## Degrees of spin polarisation near the Fermi level for a set of crystals of four elements

So far, 8 crystals of four elements have been calculated with PBE+D3(BJ) in VASP 6.6.1, and their degrees of spin polarisation near the Fermi level are listed in the table. Unlike the other columns, the mean atomic mass comes from the formula and not from the calculations.

| crystal | structure | mean atomic mass (u) | degree of spin polarisation (%) |
|---|---|---|---|
| MgTiP2S6 | C2 | 32.6 | 50.0 |
| V2BrClO2 | Pmm2 | 41.5 | 100.0 |
| MgTiP2Se6 | C2 | 60.8 | 62.5 |
| VMoSe3S | P3m1 | 69.3 | 32.9 |
| VWSe2S2 | P3m1 | 76.1 | 57.4 |
| ReMoSe2S2 | P-6m2 | 84.0 | 7.4 |
| MgTiP2Te6 | C2 | 90.0 | 48.4 |
| ReWSe2S2 | P-6m2 | 98.7 | 14.1 |

Where the degree of spin polarisation near the Fermi level is higher, the mean atomic mass is usually lower. For MgTiP2Se6 and MgTiP2S6, things go the other way: MgTiP2Se6 leads in degree of spin polarisation near the Fermi level with 62.5 % against 50.0 %, but its mean atomic mass is higher, at 60.8 u compared with 32.6 u. Going down the group in MgTiP2S6 50.0 %, MgTiP2Se6 62.5 %, MgTiP2Te6 48.4 %, the degree of spin polarisation near the Fermi level does not change in one direction only.